# Results for crystals that contain silver: density, minimum optical phonon frequency and elastic constant C33

The table lists the density, minimum optical phonon frequency and elastic constant C33 of 7 crystals that contain silver, all calculated with LDA in GPAW 26.7.0.

```json
[
  {"crystal": "Ba2AgAuBi2", "structure": "P-6m2", "density (g/cm³)": 9.0, "min. optical phonon at Γ (cm⁻¹)": 22, "C33 (GPa)": 51.5},
  {"crystal": "SrAgAs", "structure": "P6_3/mmc", "density (g/cm³)": 6.4, "min. optical phonon at Γ (cm⁻¹)": 46, "C33 (GPa)": 73.1},
  {"crystal": "CaAgTeF", "structure": "P4/nmm", "density (g/cm³)": 6.4, "min. optical phonon at Γ (cm⁻¹)": 58, "C33 (GPa)": 84.6},
  {"crystal": "AgAu2Sn", "structure": "P-6m2", "density (g/cm³)": 12.5, "min. optical phonon at Γ (cm⁻¹)": 82, "C33 (GPa)": 145.2},
  {"crystal": "CrAgTeSe", "structure": "R3m", "density (g/cm³)": 7.1, "min. optical phonon at Γ (cm⁻¹)": 53, "C33 (GPa)": 168.1},
  {"crystal": "CuAgSn", "structure": "I4/mmm", "density (g/cm³)": 9.3, "min. optical phonon at Γ (cm⁻¹)": 66, "C33 (GPa)": 184.5},
  {"crystal": "NiCu2Ag", "structure": "P4/mmm", "density (g/cm³)": 10.2, "min. optical phonon at Γ (cm⁻¹)": 135, "C33 (GPa)": 216.9}
]
```

The elastic constant C33 spans from 51.5 GPa for Ba2AgAuBi2 to 216.9 GPa for NiCu2Ag. In most pairs of crystals, the one with the higher minimum optical phonon frequency also has the higher elastic constant C33. CaAgTeF and CrAgTeSe go against this tendency. CaAgTeF has the higher minimum optical phonon frequency (58 cm⁻¹ against 53 cm⁻¹), yet its elastic constant C33, 84.6 GPa, is lower than that of CrAgTeSe, 168.1 GPa. Because LDA usually underestimates volumes slightly, the densities it gives tend to be slightly high. Some of these crystals exist only on paper, and calculations like these cannot show which of them can be made.